A table of maximum gap near the Fermi level, distance to the site's neighbours and change in volume per atom for germanium-doped crystals

Below you will find 9 germanium-doped crystals. Their maximum gap near the Fermi level, distance to the site's neighbours and change in volume per atom were calculated with PBE, and GPAW 26.7.0 was the program used.

\begin{tabular}{lrrrrr}
\hline
crystal & crystal structure & defect & max. gap near the Fermi level (eV) & mean distance to neighbours (Å) & change in volume (\%) \\
\hline
Al3Ga4As7 & Cm & Ge-doped, cell of 28 atoms & 0.38 & 2.55 & 1.2 \\
BAs & zinc blende & Ge-doped, cell of 54 atoms & 1.08 & 2.34 & 2.2 \\
BP & wurtzite & Ge-doped, cell of 36 atoms & 0.87 & 2.07 & 0.8 \\
PbTe & rock salt & Ge-doped, cell of 32 atoms & 0.79 & 3.17 & -0.6 \\
Al2GaAs2P & P3m1 & Ge-doped, cell of 24 atoms & 0.93 & 2.48 & 0.4 \\
SiO2 & C2 & Ge-doped, cell of 24 atoms & 4.90 & 1.77 & 1.5 \\
AlP & zinc blende & Ge-doped, cell of 32 atoms & 1.25 & 2.46 & 1.1 \\
Al2InN3 & Cm & Ge-doped, cell of 36 atoms & 1.61 & 1.93 & 1.2 \\
AlAs & zinc blende & Ge-doped, cell of 54 atoms & 1.31 & 2.47 & 0.2 \\
\hline
\end{tabular}

The largest maximum gap near the Fermi level belongs to Ge-doped SiO2, at 4.90 eV. At the other end sits Ge-doped Al3Ga4As7, whose maximum gap near the Fermi level of 0.38 eV is the smallest in the table. Next, compare distance to the site's neighbours and maximum gap near the Fermi level. In this table, a larger distance to the site's neighbours usually goes along with a smaller maximum gap near the Fermi level. Looking closely, Ge-doped AlAs and Ge-doped BP do not fit the pattern. The distance to the site's neighbours is 2.47 Å for Ge-doped AlAs and 2.07 Å for Ge-doped BP, while the maximum gap near the Fermi level is 1.31 eV for Ge-doped AlAs and 0.87 eV for Ge-doped BP, so the maximum gap near the Fermi level of Ge-doped AlAs is larger.